## Calculated degree of spin polarisation near the Fermi level and volume per atom for crystals that contain copper

We calculated degree of spin polarisation near the Fermi level and volume per atom for 10 crystals that contain copper with PBEsol in Quantum ESPRESSO, and the results are collected in the table below.

| crystal | degree of spin polarisation (%) | volume per atom (Å³) |
|---|---|---|
| Mn3CuO4 (R-3m) | 53.85 | 9.989 |
| ScTiCu2 (Pmm2) | 24.66 | 15.098 |
| Sc2V2CoCu (P4/mmm) | 1.07 | 14.808 |
| CoCu3 (R-3m) | 52.15 | 11.050 |
| CoCu4 (R-3m) | 45.73 | 11.094 |
| GaCoCu2 (Heusler) | 44.52 | 11.580 |
| CoCu (WC type) | 68.21 | 10.883 |
| Cu2HgSnO4 (I-42m) | 41.54 | 13.716 |
| Co2NiCu3 (P-3m1) | 68.35 | 10.873 |
| Al2Co2Cu (I4/mmm) | 51.07 | 11.824 |

The degree of spin polarisation near the Fermi level is highest for Co2NiCu3, at 68.35 %, and lowest for Sc2V2CoCu, at 1.07 %. In most cases a higher degree of spin polarisation near the Fermi level goes along with a smaller volume per atom. Compare ScTiCu2 with Sc2V2CoCu: ScTiCu2 has the higher degree of spin polarisation near the Fermi level, 24.66 % against 1.07 %, and still its volume per atom is larger, 15.098 Å³ against 14.808 Å³.